# Work function, mean nearest-neighbour distance and density of states near the Fermi level across films with (010) faces

The work function, mean nearest-neighbour distance and density of states near the Fermi level below are computed values. We got them with PBE in the unnamed plane-wave code, for 10 films with (010) faces.

\begin{tabular}{lrrrrr}
\hline
crystal & crystal structure & film & work function (eV) & mean nearest-neighbour distance (Å) & DOS within 0.2 eV of the Fermi level (states/eV per atom) \\
\hline
VFeB2(010) & Amm2 & 6.0 Å & 4.45 & 1.9323 & 0.73 \\
TiNbSiGe(010) & Cm & 9.1 Å & 4.18 & 2.5838 & 0.54 \\
Nb2VSn(010) & Ama2 & 3.7 Å & 4.60 & 2.5606 & 1.16 \\
FeNi(010) & Cmmm & 5.4 Å & 4.67 & 2.4842 & 1.05 \\
HfTiSi2(010) & Pmc2\_1 & 15.4 Å & 3.93 & 2.5234 & 0.62 \\
ZrHfSi2(010) & – & 11 Å, Zr at the surface & 3.86 & 2.5741 & 0.67 \\
W5Mo(010) & Cmmm & 4.5 Å & 4.57 & 2.6149 & 1.03 \\
ZrHf2TaSi4(010) & – & 11 Å, Ta at the surface & 4.41 & 2.5585 & 0.66 \\
HfWO4(010) & Cmmm & 7.0 Å & 3.52 & 1.9805 & 0.66 \\
CoNiGe2(010) & Pmn2\_1 & 10.7 Å & 4.64 & 2.3620 & 0.84 \\
\hline
\end{tabular}

Now compare the work function with the density of states near the Fermi level. A larger work function mostly comes with a higher density of states near the Fermi level. Here's an exception. The work function of TiNbSiGe(010), 4.18 eV, is larger than the 3.52 eV of HfWO4(010). Even so, the density of states near the Fermi level of TiNbSiGe(010) is lower: 0.54 states/eV per atom, where HfWO4(010) has 0.66 states/eV per atom. Here's a pair worth a look. Work function: 4.60 eV for Nb2VSn(010), 4.64 eV for CoNiGe2(010). Close. Density of states near the Fermi level: 1.16 states/eV per atom and 0.84 states/eV per atom. Not close. Now group them. Crystals that contain hafnium: 4 of them, mean work function 3.93 eV. All the others: mean work function 4.52 eV. For the work function, the two ends are FeNi(010) at 4.67 eV and HfWO4(010) at 3.52 eV.